Here we compare 8 crystals that contain aluminium by their density, band gap, volume per atom and maximum zone-centre phonon frequency without LO shift. Every value comes from a PBE calculation in ABINIT 10.8.3.

```
crystal      structure  density (g/cm³)  band gap (eV)  volume per atom (Å³)  max. phonon at Γ, no LO shift (cm⁻¹)
Al4C3             R-3m              2.9           1.30                11.672                                   842
AlB2SbP2          P3m1              3.8           0.41                16.998                                   690
AlIn3N4           Cmmm              7.4           0.29                11.974                                   581
AlInP2           P-4m2              3.6           1.55                23.474                                   401
Al2Ir           P4/mmm              7.9           0.00                17.241                                   369
AlNi         CsCl type              5.9           0.00                12.107                                   291
AlAgTe2          P-3m1              6.4           0.00                25.448                                   266
AlInAu    half-Heusler              8.7           0.00                21.578                                   180
```

Crystals with a higher maximum zone-centre phonon frequency without LO shift mostly have a larger band gap as well. The trend does not hold for AlB2SbP2 and AlInP2. The maximum zone-centre phonon frequency without LO shift of AlB2SbP2 (690 cm⁻¹) exceeds that of AlInP2 (401 cm⁻¹), while the band gap of AlB2SbP2 (0.41 eV) is smaller than the 1.55 eV of AlInP2.